**Results for the formation energy, lattice parameter b, lattice parameter c and mean nearest-neighbour distance of crystals of space group C222 that contain molybdenum**

For 8 crystals of space group C222 that contain molybdenum, the formation energy, lattice parameter b, lattice parameter c and mean nearest-neighbour distance were computed at the PBEsol level with GPAW. The values are given in the table.

```
crystal    formation energy (eV/atom)  b (Å)   c (Å)  mean nearest-neighbour distance (Å)
W2MoGe6                        -0.046  8.304  6.7586                                2.639
Al4Ni2Mo3                      -0.024  8.056  6.6713                                2.543
W2MoSi6                        -0.442  7.941  6.5975                                2.558
Nb2MoSi6                       -0.622  8.216  6.5337                                2.550
Ta2MoSi6                       -0.559  8.222  6.5324                                2.550
HfMo2Si6                       -0.550  8.137  6.5199                                2.549
TiMo2Si6                       -0.605  8.034  6.4594                                2.517
Ti2VMoSi8                      -0.607  8.482  4.6563                                2.494
```

Among these crystals, the lattice parameter c was largest for W2MoGe6, with 6.7586 Å, and smallest for Ti2VMoSi8, with 4.6563 Å. Across the table, the lattice parameter c and the mean nearest-neighbour distance mostly increased together. One deviation concerned Al4Ni2Mo3 and Ta2MoSi6. Although Al4Ni2Mo3 had the larger lattice parameter c, with 6.6713 Å against 6.5324 Å, its mean nearest-neighbour distance (2.543 Å) was smaller than that of Ta2MoSi6 (2.550 Å).